The cohesive energies of 12 crystals of three elements follow. They were calculated with VASP 6.6.1, using r2SCAN. The mean atomic mass is taken directly from the formula.

```
crystal            mean atomic mass (u)  cohesive energy (eV/atom)
Si4SnC5 (P3m1)                    29.11                       5.95
MgBeC4 (Cmmm)                     13.56                       5.45
SiCN2 (Pmn2_1)                    17.03                       5.50
BaSrO4 (Cmmm)                     48.16                       4.57
Si4GeC5 (P3m1)                    24.50                       6.20
B3Sb2P (Cmc2_1)                   51.15                       4.40
MgCdTe2 (P-3m1)                   97.98                       2.52
SrZn2O3 (Immm)                    44.40                       4.25
LiAlO2 (P4_12_12)                 16.48                       5.67
TeSeO6 (R-3)                      37.82                       3.29
MgAs2O6 (C2/m)                    30.02                       4.29
Be4S3O (P-43m)                    18.53                       4.84
```

Of all entries, Si4GeC5 has the highest cohesive energy: 6.20 eV/atom. At the other end is MgCdTe2, with 2.52 eV/atom. In most cases a higher cohesive energy goes with a lower mean atomic mass. This is a tendency, not a law. Not every pair fits. For Si4GeC5 the cohesive energy is 6.20 eV/atom and the mean atomic mass is 24.50 u. For MgBeC4 they are 5.45 eV/atom and 13.56 u. The mean atomic mass of Si4GeC5 is higher, although its cohesive energy is higher. For the 4 crystals that contain carbon, the cohesive energy averages 5.78 eV/atom. The remaining crystals average 4.23 eV/atom.